The following table gathers calculated work function and density of states near the Fermi level for 11 films with (010) faces. The calculations were performed in VASP 6.6.1 at the r2SCAN level. The crystal structures had previously been relaxed with PBE.

```
crystal         crystal structure                     film  work function (eV)  DOS within 0.2 eV of the Fermi level (states/eV per atom)
Ta2AsP(010)                  Imm2                    5.1 Å                 4.6                                                       0.75
YIrC2(010)                   Amm2                   11.6 Å                 4.2                                                       0.16
SrPb(010)                    Cmcm                    6.2 Å                 2.2                                                       0.38
Cu2GeSe3(010)                Imm2                    5.9 Å                 5.0                                                       0.20
NbW2Mo3(010)                 Cmm2                    9.0 Å                 4.6                                                       0.78
TaNbAl6(010)                 C2/m                    3.9 Å                 4.3                                                       0.79
Pt4SiGe(010)                 C2/m                    8.0 Å                 5.1                                                       0.49
Zr3Ti2VC6(010)               C2/m                    4.8 Å                 3.5                                                       0.52
LaNiC2(010)                  Amm2                    9.1 Å                 3.3                                                       0.46
Al2Mo(010)                   Cmmm                   12.1 Å                 4.3                                                       0.81
AlInB2N4(010)                   –  10 Å, In at the surface                 4.2                                                       0.21
```

As far as these crystals are concerned, the density of states near the Fermi level and the work function seem to vary independently. The extremes of density of states near the Fermi level are found in Al2Mo(010) (0.81 states/eV per atom) and YIrC2(010) (0.16 states/eV per atom).